Crystals of the CdI2 type: lattice parameter c and bulk modulus

The table lists the lattice parameter c and bulk modulus of 14 crystals of the CdI2 type. All values were calculated with PBE+D3(BJ) in VASP.

| crystal | c (Å) | bulk modulus (GPa) |
|---|---|---|
| HfTe2 | 6.559 | 32.54 |
| VI2 | 6.494 | 22.85 |
| VBr2 | 6.019 | 24.73 |
| VSe2 | 5.989 | 40.70 |
| WS2 | 5.895 | 57.77 |
| TiSe2 | 5.861 | 44.38 |
| MoS2 | 5.808 | 57.78 |
| SnS2 | 5.800 | 35.82 |
| HfS2 | 5.755 | 40.05 |
| NbS2 | 5.732 | 53.47 |
| VCl2 | 5.607 | 27.85 |
| RuSe2 | 5.210 | 70.40 |
| NiTe2 | 5.107 | 70.19 |
| PtS2 | 4.669 | 61.30 |

A higher bulk modulus usually goes with a smaller lattice parameter c in this table. Compare WS2 and VCl2. WS2 has the higher bulk modulus, 57.77 GPa against 27.85 GPa. Its lattice parameter c, 5.895 Å, is still larger than the 5.607 Å of VCl2. Only one element is swapped, moving down its group. The bulk modulus goes down step by step: VCl2 27.85 GPa, VBr2 24.73 GPa, VI2 22.85 GPa.